The outward shift of the neighbours and maximum shift of a host atom listed here for 9 point defects in crystals that contain germanium are calculated values. We obtained them with GFN1-xTB in tblite 0.8.0.

```json
[
  {"crystal": "SiGe2", "crystal structure": "P3m1", "defect": "Ge-on-Si antisite (site 1 of 2), cell of 24 atoms", "mean outward shift of neighbours (Å)": 0.0, "max. shift of a host atom (Å)": 0.04},
  {"crystal": "SiGe", "crystal structure": "P-3m1", "defect": "Si-on-Ge antisite, cell of 36 atoms", "mean outward shift of neighbours (Å)": 0.0, "max. shift of a host atom (Å)": 0.05},
  {"crystal": "Si2GeN4", "crystal structure": "I-42d", "defect": "Si-on-Ge antisite, cell of 28 atoms", "mean outward shift of neighbours (Å)": -0.1, "max. shift of a host atom (Å)": 0.13},
  {"crystal": "Si3GeSn2", "crystal structure": "P3m1", "defect": "Sn-on-Ge antisite, cell of 24 atoms", "mean outward shift of neighbours (Å)": 0.1, "max. shift of a host atom (Å)": 0.19},
  {"crystal": "GeSn", "crystal structure": "P-3m1", "defect": "Sn vacancy (next to 4 Ge), cell of 31 atoms", "mean outward shift of neighbours (Å)": -0.3, "max. shift of a host atom (Å)": 0.48},
  {"crystal": "Si2GeSn", "crystal structure": "Pmm2", "defect": "Ge vacancy, −2.4% biaxial strain in the (001) plane, cell of 31 atoms", "mean outward shift of neighbours (Å)": -0.4, "max. shift of a host atom (Å)": 0.52},
  {"crystal": "Si4GeSn5", "crystal structure": "R3m", "defect": "Si vacancy (next to 3 Ge and 1 Sn), cell of 29 atoms", "mean outward shift of neighbours (Å)": -0.4, "max. shift of a host atom (Å)": 1.71},
  {"crystal": "GeSn3", "crystal structure": "P2/m", "defect": "Ge vacancy, cell of 31 atoms", "mean outward shift of neighbours (Å)": -0.5, "max. shift of a host atom (Å)": 2.02},
  {"crystal": "Si3Ge5Sn2", "crystal structure": "R3m", "defect": "Ge vacancy (site 5 of 5), cell of 29 atoms", "mean outward shift of neighbours (Å)": -0.5, "max. shift of a host atom (Å)": 2.07}
]
```

Of the crystals in the table, 6 contain tin. Their outward shift of the neighbours averages -0.3 Å, while the other crystals average 0.0 Å. The outward shift of the neighbours and the maximum shift of a host atom mostly move in opposite directions: a larger outward shift of the neighbours usually comes with a smaller maximum shift of a host atom. The Sn-on-Ge antisite in Si3GeSn2 and the Ge-on-Si antisite in SiGe2 are an example where the tendency fails: the outward shift of the neighbours of the Sn-on-Ge antisite in Si3GeSn2 is larger (0.1 Å against 0.0 Å), and still its maximum shift of a host atom, 0.19 Å, is larger than the 0.04 Å found for the Ge-on-Si antisite in SiGe2.